# Crystals of two elements: calculated minimum direct gap, maximum zone-centre phonon frequency without LO shift and minimum optical phonon frequency

For 14 crystals of two elements we calculated the minimum direct gap, maximum zone-centre phonon frequency without LO shift and minimum optical phonon frequency with rVV10, using the unnamed plane-wave code. The results are collected in the table below. Do not count the mean atomic mass among the computed results. It is fixed by the formula.

| crystal | minimum direct gap (eV) | max. phonon at Γ, no LO shift (cm⁻¹) | min. optical phonon at Γ (cm⁻¹) | mean atomic mass (u) |
|---|---|---|---|---|
| Se2C (Pa-3) | 2.24 | 1236.00 | 26 | 56.65 |
| SiO2 (CdI2 type) | 5.84 | 806.95 | 525 | 20.03 |
| SiS2 (CdI2 type) | 1.89 | 542.03 | 222 | 30.74 |
| SnF4 (C2/c) | 2.75 | 501.46 | 107 | 38.94 |
| GaP (P6_3/mmc) | 0.91 | 430.24 | -129 | 50.35 |
| GeS2 (Ibam) | 1.68 | 419.79 | 82 | 45.58 |
| GaS (P6_3/mmc) | 1.07 | 343.28 | 24 | 50.89 |
| MgCl2 (CdI2 type) | 5.11 | 332.71 | 154 | 31.74 |
| In2S3 (Cmc2_1) | 0.92 | 330.53 | 37 | 65.16 |
| PtS2 (CdI2 type) | 0.69 | 318.94 | 275 | 86.40 |
| Sn2S3 (Pnma) | 0.56 | 293.90 | 30 | 66.72 |
| GaTe (C2/m) | 0.43 | 261.18 | 39 | 98.66 |
| BiCl (C2/m) | 0.22 | 215.69 | 28 | 122.22 |
| FeBr3 (R-3) | 0.41 | 203.10 | 57 | 73.89 |

The largest minimum direct gap in the table belongs to SiO2, and the smallest minimum direct gap belongs to BiCl. Sorting by minimum direct gap and by mean atomic mass gives broadly opposite orders, since crystals with a larger minimum direct gap tend to have a lower mean atomic mass.

Se2C and GaP go against this tendency. The minimum direct gap of Se2C (2.24 eV) is larger than that of GaP (0.91 eV), yet its mean atomic mass (56.65 u) is higher than the mean atomic mass of GaP (50.35 u). A second exception is SnF4, which has a larger minimum direct gap than SiS2 (2.75 eV against 1.89 eV), yet its mean atomic mass is higher than that of SiS2 (38.94 u against 30.74 u). Negative entries in the frequency table are the usual shorthand for imaginary phonon frequencies. Any structure that shows one is not stable in this form.